## Formation energy and mean nearest-neighbour distance for a set of crystals of space group P2_1/c

The table below lists the formation energy and mean nearest-neighbour distance of 16 crystals of space group P2_1/c, all of which were calculated with r2SCAN+D3(BJ)-ATM in the unnamed code.

```json
[
  {"crystal": "SrSnS2", "formation energy (eV/atom)": -1.5703, "mean nearest-neighbour distance (Å)": 2.689},
  {"crystal": "HfSe2", "formation energy (eV/atom)": -1.4131, "mean nearest-neighbour distance (Å)": 2.660},
  {"crystal": "HfS2", "formation energy (eV/atom)": -1.8069, "mean nearest-neighbour distance (Å)": 2.532},
  {"crystal": "NbCl5", "formation energy (eV/atom)": -1.5062, "mean nearest-neighbour distance (Å)": 2.288},
  {"crystal": "TaNO", "formation energy (eV/atom)": -2.2084, "mean nearest-neighbour distance (Å)": 2.020},
  {"crystal": "HfTiO4", "formation energy (eV/atom)": -3.5422, "mean nearest-neighbour distance (Å)": 1.971},
  {"crystal": "SiGeO4", "formation energy (eV/atom)": -2.3751, "mean nearest-neighbour distance (Å)": 1.780},
  {"crystal": "ZnH10C10I4N2", "formation energy (eV/atom)": -0.2430, "mean nearest-neighbour distance (Å)": 1.375},
  {"crystal": "C5F4", "formation energy (eV/atom)": -0.8564, "mean nearest-neighbour distance (Å)": 1.339},
  {"crystal": "ZnH10C10Br4N2", "formation energy (eV/atom)": -0.3109, "mean nearest-neighbour distance (Å)": 1.337},
  {"crystal": "ZnH10C10N2Cl4", "formation energy (eV/atom)": -0.3569, "mean nearest-neighbour distance (Å)": 1.311},
  {"crystal": "TeH3C4", "formation energy (eV/atom)": 0.1711, "mean nearest-neighbour distance (Å)": 1.242},
  {"crystal": "ZnH10C10N2F4", "formation energy (eV/atom)": -0.5629, "mean nearest-neighbour distance (Å)": 1.227},
  {"crystal": "H3SeC4", "formation energy (eV/atom)": 0.0905, "mean nearest-neighbour distance (Å)": 1.216},
  {"crystal": "H3C4S", "formation energy (eV/atom)": 0.0028, "mean nearest-neighbour distance (Å)": 1.197},
  {"crystal": "H4C5", "formation energy (eV/atom)": -0.0669, "mean nearest-neighbour distance (Å)": 1.120}
]
```

There is a general tendency for the mean nearest-neighbour distance to be smaller where the formation energy is higher, even if not every crystal follows it. This tendency does not hold everywhere. HfSe2 has a higher formation energy than SiGeO4 (-1.4131 eV/atom against -2.3751 eV/atom), yet its mean nearest-neighbour distance of 2.660 Å is larger than the 1.780 Å of SiGeO4. Among these crystals, TeH3C4 has the highest formation energy, at 0.1711 eV/atom, while HfTiO4 has the lowest, at -3.5422 eV/atom.